Calculated values of elastic constant C12 and c-axis Drude plasma energy for 11 crystals of space group I4/mmm are given below. All runs used PBEsol in VASP.

| crystal | C12 (GPa) | c-axis Drude plasma energy (eV) |
|---|---|---|
| Al | 55.5 | 12.50 |
| ZrRu2Si2 | 151.9 | 5.88 |
| InNi3 | 135.2 | 5.05 |
| Al4CuMo | 91.8 | 4.61 |
| LuCu2Si2 | 69.7 | 4.60 |
| TaNi3 | 218.6 | 3.77 |
| Hf2Cu | 76.8 | 3.33 |
| Hf2TiC3 | 154.2 | 3.25 |
| RbO2 | 28.6 | 2.93 |
| TlCu2S2 | 34.6 | 2.12 |
| Ti3Ru2 | 99.4 | 1.89 |

No clear tendency linked the elastic constant C12 to the c-axis Drude plasma energy among these crystals. The c-axis Drude plasma energy was highest for Al (12.50 eV) and lowest for Ti3Ru2 (1.89 eV).